Calculated maximum atomic spin moment and density of states near the Fermi level of films that contain nickel

Using VASP 6.6.1 with PBE, the maximum atomic spin moment and density of states near the Fermi level were calculated for each of 9 films that contain nickel, and the table records the results.

| crystal | crystal structure | film | max. spin moment of an atom (μB) | DOS within 0.2 eV of the Fermi level (states/eV per atom) |
|---|---|---|---|---|
| MnNi2Si(110) | Heusler | 8.1 Å | 3.79 | 0.606 |
| MnNi3(111) | Cu3Au type | 4.1 Å | 3.67 | 1.117 |
| MnNiP(010) | Pnma | 6.9 Å | 3.33 | 0.802 |
| Fe2Ni3(110) | I4/mmm | 7.1 Å | 2.96 | 1.098 |
| Fe2CoNi(100) | I4/mmm | 5.5 Å | 2.92 | 1.247 |
| VNi2Cu3(111) | – | 13 Å, V at the surface | 1.81 | 0.809 |
| Co2NiIr(110) | Pmmm | 8.4 Å | 1.75 | 1.585 |
| NiPt(11-20) | R-3m | 8.1 Å | 0.92 | 1.651 |
| NiRh2(001) | – | 12 Å, Ni at the surface | 0.69 | 1.661 |

In this set, the maximum atomic spin moment ranged from 0.69 μB for NiRh2(001) to 3.79 μB for MnNi2Si(110). As a rule, though not without exceptions, the crystals with the higher density of states near the Fermi level were those with the smaller maximum atomic spin moment. One exception was MnNi3(111). Its density of states near the Fermi level of 1.117 states/eV per atom was higher than the 0.809 states/eV per atom of VNi2Cu3(111), but its maximum atomic spin moment of 3.67 μB was larger than the 1.81 μB of VNi2Cu3(111).